## Results for crystals of space group Imm2: volume per atom and maximum atomic spin moment

Below are 15 crystals of space group Imm2 with their volume per atom and maximum atomic spin moment, as calculated in VASP with PBE.

```
crystal,volume per atom (Å³),max. spin moment of an atom (μB)
Ta6Cr3Co3C2,13.23,0.0
ZrHfNb2VN5,10.93,1.2
MgCo2O3,11.90,2.5
Nb6Cr3Ni3C2,13.48,0.0
YCrFe11,12.76,2.4
Zr2InMo2Te8,29.03,0.1
Hf4Ti4In15Co7,18.24,0.6
Co3Tc,11.53,1.0
Mn9Pd2Pb,14.31,3.4
Zn6CuO7,12.33,0.6
ZrHfCr3N5,10.27,2.6
HfVP2,15.80,0.4
SrRu2PbO6,12.56,1.3
Ta6Cr3Ni3C2,13.30,0.0
CrNiTe2,20.31,3.1
```

Looking at the 3 crystals that contain carbon, their maximum atomic spin moment averages 0.0 μB. The other crystals average 1.6 μB. We see no clear connection between the maximum atomic spin moment and the volume per atom here.